**Calculated band gaps for crystals of space group C2/c**

Using GPAW 26.7.0 with HSE06@PBE, the band gaps were calculated for 9 crystals of space group C2/c. The table below shows what came out. Before these calculations, the crystal structures had been relaxed with PBE. The mean atomic mass is given for reference. It follows from the formula and is not something the calculations produce.

| crystal | band gap (eV) | mean atomic mass (u) |
|---|---|---|
| SiO2 | 7.416 | 20 |
| Mg3Al2N4 | 3.902 | 20 |
| Si2GeO6 | 5.181 | 25 |
| Ca3Al2N4 | 3.996 | 26 |
| Li6Hf2O7 | 5.941 | 34 |
| Ag3PO4 | 1.632 | 52 |
| TaNbAg2O6 | 3.901 | 59 |
| Cd2P3Cl | 1.835 | 59 |
| RbBiO2 | 3.187 | 82 |

There is a tendency in the table: where the band gap is larger, the mean atomic mass is usually lower. It is a tendency, not a strict law, so some crystals may not follow it. Li6Hf2O7 does not follow this pattern. Its band gap of 5.941 eV is larger than the 3.902 eV of Mg3Al2N4, yet its mean atomic mass, 34 u, is higher than that of Mg3Al2N4 (20 u). We find another exception in RbBiO2 and Ag3PO4. Although the band gap is larger for RbBiO2 (3.187 eV) than for Ag3PO4 (1.632 eV), the mean atomic mass of RbBiO2, 82 u, is higher than that of Ag3PO4, which is 52 u. For Mg3Al2N4 the band gap is 3.902 eV, and for TaNbAg2O6 it is 3.901 eV, which is very close. The mean atomic mass of the two is not close at all: 20 u compared with 59 u. The band gap spans a range from 1.632 eV for Ag3PO4 up to 7.416 eV for SiO2. These are the smallest and largest values in the table.